### Table of band gaps for crystals of space group Pm

This table gives the band gaps of 6 crystals of space group Pm. The values come from optB88-vdW calculations run in CP2K. The structures used here come from an earlier relaxation with PBE. The mean atomic mass follows directly from the formula of each crystal.

```
crystal,mean atomic mass (u),band gap (eV)
AlGaCo2Cu2As2,61.4,0.00
ScAl2BN4,20.7,3.11
Sc5Al3N8,26.1,0.54
GaSbAsP,74.3,0.00
KLiTe2H2,50.5,2.19
Al2GaBN4,23.8,3.67
```

Among the crystals, 3 contain nitrogen. Their mean band gap is 2.44 eV, against 0.73 eV for the rest. The band gap and the mean atomic mass tend to move in opposite directions. Where the band gap is larger, the mean atomic mass is mostly lower. KLiTe2H2 and Sc5Al3N8 form an exception. The band gap of KLiTe2H2 is 2.19 eV, against 0.54 eV for Sc5Al3N8. The mean atomic mass of KLiTe2H2 is 50.5 u, which is higher than the 26.1 u of Sc5Al3N8.